The following table contains the calculated Poisson's ratio, density and bulk modulus for 12 crystals of space group Cm. All values were obtained with rVV10 in the unnamed plane-wave code.

```json
[
  {"crystal": "AsPN2F4", "Poisson's ratio": 0.3171, "density (g/cm³)": 3.025, "bulk modulus (GPa)": 17},
  {"crystal": "Pd2SiGeS6", "Poisson's ratio": 0.3114, "density (g/cm³)": 3.885, "bulk modulus (GPa)": 30},
  {"crystal": "Ga2SeS", "Poisson's ratio": 0.2596, "density (g/cm³)": 4.331, "bulk modulus (GPa)": 33},
  {"crystal": "TiSn2TeSeS4", "Poisson's ratio": 0.2742, "density (g/cm³)": 4.535, "bulk modulus (GPa)": 31},
  {"crystal": "Ga4TeSe2S", "Poisson's ratio": 0.2611, "density (g/cm³)": 4.707, "bulk modulus (GPa)": 30},
  {"crystal": "Ga4Te2SeS", "Poisson's ratio": 0.2762, "density (g/cm³)": 4.807, "bulk modulus (GPa)": 29},
  {"crystal": "Sc3BiTe2Se4", "Poisson's ratio": 0.2616, "density (g/cm³)": 5.430, "bulk modulus (GPa)": 34},
  {"crystal": "AsP3Te6", "Poisson's ratio": 0.2930, "density (g/cm³)": 5.444, "bulk modulus (GPa)": 30},
  {"crystal": "As3PTe6", "Poisson's ratio": 0.2548, "density (g/cm³)": 5.771, "bulk modulus (GPa)": 32},
  {"crystal": "GeSnPb6Se8", "Poisson's ratio": 0.2857, "density (g/cm³)": 6.816, "bulk modulus (GPa)": 27},
  {"crystal": "W3Te5O", "Poisson's ratio": 0.2674, "density (g/cm³)": 8.895, "bulk modulus (GPa)": 40},
  {"crystal": "W4Te5Se3", "Poisson's ratio": 0.2229, "density (g/cm³)": 9.004, "bulk modulus (GPa)": 43}
]
```

In most cases, a higher Poisson's ratio was accompanied by a lower bulk modulus. Compared with As3PTe6, W3Te5O had a higher Poisson's ratio (0.2674 against 0.2548) but a higher bulk modulus (40 GPa against 32 GPa), contrary to the trend. Among these crystals, the bulk modulus reached its maximum of 43 GPa for W4Te5Se3 and its minimum of 17 GPa for AsPN2F4.